## Crystals that contain lithium: calculated effective electron mass and Young's modulus

For 12 crystals that contain lithium, the effective electron mass and Young's modulus given below were calculated with PBE using GPAW.

<table>
<tr><th>crystal</th><th>electron mass (mₑ)</th><th>Young's modulus (GPa)</th></tr>
<tr><td>Li2Al2Se3S (Pm)</td><td>0.20</td><td>40.40</td></tr>
<tr><td>NaLiSe (half-Heusler)</td><td>0.26</td><td>32.05</td></tr>
<tr><td>Li3Sb (P6_3/mmc)</td><td>0.29</td><td>56.87</td></tr>
<tr><td>Na2Li2SeS (R3m)</td><td>0.30</td><td>30.71</td></tr>
<tr><td>NaLi2Cu3Cl6 (P31m)</td><td>0.35</td><td>21.76</td></tr>
<tr><td>LiBr (rock salt)</td><td>0.35</td><td>40.11</td></tr>
<tr><td>Li6BiAs (P4/mmm)</td><td>0.35</td><td>62.98</td></tr>
<tr><td>Li2PdH4 (I4/mmm)</td><td>0.35</td><td>31.01</td></tr>
<tr><td>NaLi2Ga3Se3S3 (P31m)</td><td>0.42</td><td>57.18</td></tr>
<tr><td>CsLi3S2 (P-3m1)</td><td>0.44</td><td>8.23</td></tr>
<tr><td>Na2LiGa3Se3S3 (P31m)</td><td>0.45</td><td>53.95</td></tr>
<tr><td>NaLi5CdCl8 (Immm)</td><td>0.50</td><td>36.12</td></tr>
</table>

The effective electron mass and the Young's modulus vary here without a clear connection.